**Crystals that contain nitrogen: maximum atomic spin moments**

For this part of the report, 12 crystals that contain nitrogen were calculated with HSE06 in the unnamed code, and their maximum atomic spin moments are given in the table. The crystal structures used here had been relaxed beforehand with PBEsol. The mean atomic mass was not calculated in the runs. It was worked out from the chemical formula.

```
crystal            max. spin moment of an atom (μB)  mean atomic mass (u)
HfCrCN (P4/mmm)                                 2.5                    64
CrWN2 (R-3m)                                    2.5                    66
Zr3CrMo2N6 (P3m1)                               2.3                    50
Hf3CrMo2N6 (P3m1)                               2.3                    72
Co4N (Pm-3m)                                    2.0                    50
Zr6Hf4VAlN12 (C2)                               1.9                    63
Zr3VN4 (Cmmm)                                   1.8                    48
VAlAsN (P3m1)                                   1.7                    42
Nb4VN5 (I4/mmm)                                 1.5                    49
VNF (Cmmm)                                      1.3                    28
TiV2CN2 (P-6m2)                                 0.5                    32
ZrTiMo2N4 (P3m1)                                0.5                    48
```

The mean maximum atomic spin moment was 2.4 μB for the 4 crystals that contain chromium and 1.4 μB for the remaining ones. I found that a larger maximum atomic spin moment usually went together with a higher mean atomic mass. An exception to this was HfCrCN: its maximum atomic spin moment (2.5 μB) was larger than that of Hf3CrMo2N6 (2.3 μB), but its mean atomic mass (64 u) was lower than that of Hf3CrMo2N6 (72 u).